Crystals of space group Fm-3m: Young's modulus, transverse speed of sound and mean nearest-neighbour distance

Here we list 10 crystals of space group Fm-3m together with their Young's modulus, transverse speed of sound and mean nearest-neighbour distance. The values are results of PBEsol calculations that we run in Quantum ESPRESSO 7.5.

| crystal | Young's modulus (GPa) | transverse speed of sound (km/s) | mean nearest-neighbour distance (Å) |
|---|---|---|---|
| Ba3Sr | 15 | 1.29 | 4.181 |
| CuAu7 | 81 | 1.25 | 2.851 |
| KBa2BrO6 | 104 | 2.71 | 2.101 |
| Mg2FeH6 | 153 | 4.73 | 1.704 |
| Cu6AuPt | 190 | 2.36 | 2.604 |
| HfTiPb2O6 | 200 | 2.82 | 2.141 |
| Ba2ScTaO6 | 251 | 3.75 | 2.183 |
| Ba2NbAlO6 | 259 | 3.99 | 2.142 |
| Sr2VAlO6 | 296 | 4.73 | 2.040 |
| NbVIr6 | 567 | 3.48 | 2.715 |

Most crystals that have a larger mean nearest-neighbour distance show a lower transverse speed of sound. The tendency does not hold for Ba2ScTaO6 and KBa2BrO6. With 2.183 Å against 2.101 Å, Ba2ScTaO6 has the larger mean nearest-neighbour distance, yet its transverse speed of sound (3.75 km/s) is higher than that of KBa2BrO6 (2.71 km/s). For mean nearest-neighbour distance, the values run between 1.704 Å for Mg2FeH6 and 4.181 Å for Ba3Sr.